The table lists the gap between filled and empty levels and outward shift of the neighbours of 15 point defects in crystals that contain selenium, calculated at the PBE+D3(BJ) level with VASP 6.6.1.

| crystal | crystal structure | defect | gap between filled and empty levels (eV) | mean outward shift of neighbours (Å) |
|---|---|---|---|---|
| Mo4SeS7 | Cm | Se-on-S antisite (site 2 of 7), cell of 24 atoms | 0.70 | 0.0 |
| InSe | P-6m2 | Se vacancy (site 2 of 2), cell of 31 atoms | 0.33 | −0.3 |
| WMo3Se2S6 | P3m1 | Mo vacancy (site 2 of 3), cell of 35 atoms | 0.00 | 0.0 |
| W2Mo2SeS7 | Cm | W vacancy (next to 4 S and 2 Se), cell of 23 atoms | 0.07 | 0.0 |
| Mo2SeS3 | Pmn2_1 | Se vacancy, cell of 23 atoms | 0.29 | 0.0 |
| Mo2TeSe2S | P3m1 | Te-on-Mo antisite (next to 3 S and 3 Se), cell of 24 atoms | 0.02 | 0.1 |
| Al2TeSe | R3m | Te-on-Se antisite, cell of 28 atoms | 0.79 | 0.1 |
| Mo4TeSe7 | Pm | Mo vacancy (site 2 of 4), cell of 23 atoms | 0.00 | −0.1 |
| Sc2Sb4Te3Se6 | Cm | Se vacancy (site 5 of 6), cell of 29 atoms | 0.25 | −0.1 |
| BiSb3Te4Se2 | R3m | Sb-on-Se antisite (6-fold site), cell of 30 atoms | 0.00 | 0.0 |
| MoSeS | P-6m2 | Mo vacancy (next to 6 Se), +0.8% biaxial strain in the (0001) plane, cell of 23 atoms | 0.00 | −0.1 |
| Sb2Te2Se | R-3m | Te vacancy, cell of 34 atoms | 0.17 | −0.2 |
| Mo4Se3S5 | P3m1 | Se-on-S antisite (site 4 of 5), cell of 36 atoms | 0.58 | 0.0 |
| Mo2Se3S | P-6m2 | Se-on-Mo antisite (site 2 of 3), cell of 36 atoms | 0.00 | 0.2 |
| WTeSe | P-6m2 | W vacancy (next to 6 Te), cell of 23 atoms | 0.00 | −0.1 |

The outward shift of the neighbours and the gap between filled and empty levels do not appear to be correlated in any systematic way for these crystals.